Crystals that contain gallium: band gaps

Calculations with r2SCAN0 in VASP give the band gaps for the 19 crystals that contain gallium in the table below. Before these calculations, the structures were relaxed with a different method, PBE. The mean atomic mass is not a result of the calculations. It follows directly from the formula of each crystal.

| crystal | structure | mean atomic mass (u) | band gap (eV) |
|---|---|---|---|
| MgScGaO4 | R3m | 29.00 | 5.84 |
| Al2GaN3 | P3m1 | 27.62 | 5.34 |
| ScGa2InO6 | R3 | 39.52 | 5.32 |
| ScAlGaBiO6 | R3 | 44.66 | 5.27 |
| GaAlN2 | P3m1 | 31.18 | 4.89 |
| AlGaS3 | Cc | 38.58 | 4.21 |
| AlGaCu2O4 | P-3m1 | 35.97 | 3.68 |
| Sc3AlGa2N6 | C2/m | 32.11 | 3.59 |
| YSc2GaN4 | P4/mmm | 38.07 | 2.37 |
| Al2GaSb3 | Imm2 | 81.49 | 2.35 |
| GaAlAs2 | R3m | 61.64 | 2.33 |
| Ga3SbP2 | Imm2 | 65.48 | 2.22 |
| GaInP2 | P3m1 | 61.62 | 2.16 |
| Ga4SbP3 | P-43m | 61.70 | 1.99 |
| Ga4SbAsP2 | Pmm2 | 67.19 | 1.98 |
| GaAlSb2 | P-4m2 | 85.06 | 1.78 |
| GaBAs2 | R3m | 57.59 | 1.70 |
| Al2GaP2N | P3m1 | 33.27 | 1.09 |
| GaInAs2 | P3m1 | 83.60 | 0.98 |

If we compare two crystals, the one with the larger band gap will in most cases have the lower mean atomic mass. Al2GaSb3 and Al2GaP2N go against this. Although Al2GaSb3 has the larger band gap of the two (2.35 eV and 1.09 eV), its mean atomic mass of 81.49 u is higher than the 33.27 u of Al2GaP2N.

Of all the crystals in the table, MgScGaO4 has the largest band gap, 5.84 eV, and GaInAs2 the smallest, 0.98 eV. The 4 crystals that contain oxygen have a mean band gap of 5.03 eV, the others one of 2.60 eV. Although YSc2GaN4 and GaAlAs2 are nearly equal in band gap, at 2.37 eV and 2.33 eV, they differ clearly in mean atomic mass, at 38.07 u and 61.64 u.